Here are calculated volume per atom and formation energy for 7 crystals that contain carbon. The calculations were done with PBE in GPAW.

```
crystal,structure,volume per atom (Å³),formation energy (eV/atom)
ReC2,P6_3/mmc,9.676,1.322
Si2Ge3Pb2C,Fmm2,23.473,0.420
Mn3ZnC,Pm-3m,11.634,-0.034
SiGeCSO,Cc,17.345,-0.466
LuNi2B2C,I4/mmm,10.602,-0.512
Ti2Ta3C5,C2/m,10.845,-0.805
ZrHf2C3,Cmcm,12.752,-0.972
```

The largest volume per atom in the table belongs to Si2Ge3Pb2C (23.473 Å³), the smallest to ReC2 (9.676 Å³). I see no clear relation between formation energy and volume per atom in this table.